This table collects AM05+SOC results for the Fermi velocity and density of states near the Fermi level of 11 crystals of two elements. I performed the calculations with Elk. For the crystal structures, I relied on a prior relaxation performed with PBE. Unlike the other columns, the mean atomic mass requires no calculation and is derived from the formula alone.

```
crystal,structure,mean atomic mass (u),mean Fermi velocity (×10⁵ m/s),DOS within 0.2 eV of the Fermi level (states/eV per atom)
NdTe,rock salt,135.9,0.5,4.879
RuSi2,fluorite,52.4,5.5,0.754
TiRu,CsCl type,74.5,7.1,0.251
FePd,P4/mmm,81.1,4.3,0.744
WN,WC type,98.9,6.5,0.543
ZnPd,P4/mmm,85.9,11.1,0.221
CoPd,P4/mmm,82.7,2.7,1.388
NdSe,rock salt,111.6,0.5,4.793
AlRu,CsCl type,64.0,5.4,0.801
NiSi2,fluorite,38.3,6.8,0.301
NdS,rock salt,88.2,0.6,4.736
```

Across the table, the density of states near the Fermi level and the Fermi velocity broadly move in opposite directions. An exception is found for RuSi2 and FePd: the density of states near the Fermi level of RuSi2 is higher (0.754 states/eV per atom against 0.744 states/eV per atom), yet its Fermi velocity is higher (5.5 ×10⁵ m/s against 4.3 ×10⁵ m/s). Averaged over the 3 crystals that contain neodymium, the density of states near the Fermi level is 4.803 states/eV per atom. The remaining crystals average 0.625 states/eV per atom. Of all entries, NdTe has the highest density of states near the Fermi level (4.879 states/eV per atom) and ZnPd the lowest (0.221 states/eV per atom).